Here you will find calculated values of the maximum zone-centre phonon frequency without LO shift and density for 10 crystals of two elements. The calculations were done with r2SCAN+SOC in the unnamed code. Unlike the other columns, the mean atomic mass was not calculated but taken from the formula of each crystal.

```json
[
  {"crystal": "SnO2 (P4_2/nmc)", "max. phonon at Γ, no LO shift (cm⁻¹)": 736, "mean atomic mass (u)": 50.24, "density (g/cm³)": 7.32},
  {"crystal": "HfO2 (P4_2/nmc)", "max. phonon at Γ, no LO shift (cm⁻¹)": 677, "mean atomic mass (u)": 70.16, "density (g/cm³)": 10.51},
  {"crystal": "TaBe2 (cubic Laves)", "max. phonon at Γ, no LO shift (cm⁻¹)": 659, "mean atomic mass (u)": 66.32, "density (g/cm³)": 9.61},
  {"crystal": "Al2Mo (P6/mmm)", "max. phonon at Γ, no LO shift (cm⁻¹)": 426, "mean atomic mass (u)": 49.97, "density (g/cm³)": 5.55},
  {"crystal": "InP (zinc blende)", "max. phonon at Γ, no LO shift (cm⁻¹)": 296, "mean atomic mass (u)": 72.90, "density (g/cm³)": 4.70},
  {"crystal": "ZrZn2 (cubic Laves)", "max. phonon at Γ, no LO shift (cm⁻¹)": 268, "mean atomic mass (u)": 73.99, "density (g/cm³)": 7.45},
  {"crystal": "GaSb (zinc blende)", "max. phonon at Γ, no LO shift (cm⁻¹)": 223, "mean atomic mass (u)": 95.74, "density (g/cm³)": 5.52},
  {"crystal": "NaIn (Fd-3m)", "max. phonon at Γ, no LO shift (cm⁻¹)": 175, "mean atomic mass (u)": 68.91, "density (g/cm³)": 4.66},
  {"crystal": "InSb (zinc blende)", "max. phonon at Γ, no LO shift (cm⁻¹)": 173, "mean atomic mass (u)": 118.29, "density (g/cm³)": 5.58},
  {"crystal": "La3Pb (Cu3Au type)", "max. phonon at Γ, no LO shift (cm⁻¹)": 99, "mean atomic mass (u)": 155.98, "density (g/cm³)": 7.96}
]
```

The maximum zone-centre phonon frequency without LO shift ranges from 99 cm⁻¹ for La3Pb to 736 cm⁻¹ for SnO2. Looking at the mean atomic mass and the maximum zone-centre phonon frequency without LO shift side by side, one tends to fall as the other rises. Not every pair follows the trend. HfO2, whose mean atomic mass is higher than that of Al2Mo (70.16 u versus 49.97 u), has a maximum zone-centre phonon frequency without LO shift of 677 cm⁻¹, which is higher than the 426 cm⁻¹ found for Al2Mo. Likewise, InP has a higher mean atomic mass than NaIn (72.90 u and 68.91 u), yet the maximum zone-centre phonon frequency without LO shift of InP (296 cm⁻¹) is higher than the maximum zone-centre phonon frequency without LO shift of NaIn (175 cm⁻¹).